### A table of crystals of two elements with their Debye temperature and Young's modulus

Calculations with MACE-MPA-0 in MACE supply the Debye temperature and Young's modulus of 10 crystals of two elements, and these values make up the table below. The column of mean atomic masses is derived from the formulas and not from the calculations.

| crystal | structure | elastic Debye temperature (K) | mean atomic mass (u) | Young's modulus (GPa) |
|---|---|---|---|---|
| LuY | P-3m1 | 190 | 132 | 59.6 |
| MoPb2 | P6_222 | 185 | 170 | 80.9 |
| Ni4Re | I4/m | 471 | 84 | 319.4 |
| TaPt3 | Cu3Au type | 246 | 192 | 186.5 |
| Sc2N | I4_1/amd | 610 | 35 | 191.5 |
| Co2Cu | P-6m2 | 420 | 60 | 187.1 |
| Rh8Mo | I4/mmm | 477 | 102 | 368.8 |
| ScC | rock salt | 533 | 28 | 137.2 |
| SmY | NiAs type | 211 | 120 | 62.8 |
| Co7W | Pmm2 | 428 | 75 | 239.1 |

The Debye temperature is highest for Sc2N, which reaches 610 K, and lowest for MoPb2, which has 185 K. The mean atomic mass and the Debye temperature tend to move in opposite directions: where the mean atomic mass is higher, the Debye temperature is mostly lower. Consider, as a counterexample, Rh8Mo and Co2Cu. The mean atomic mass is 102 u for Rh8Mo and 60 u for Co2Cu, whereas the Debye temperature is 477 K and 420 K, so the Debye temperature of Rh8Mo is higher despite its higher mean atomic mass.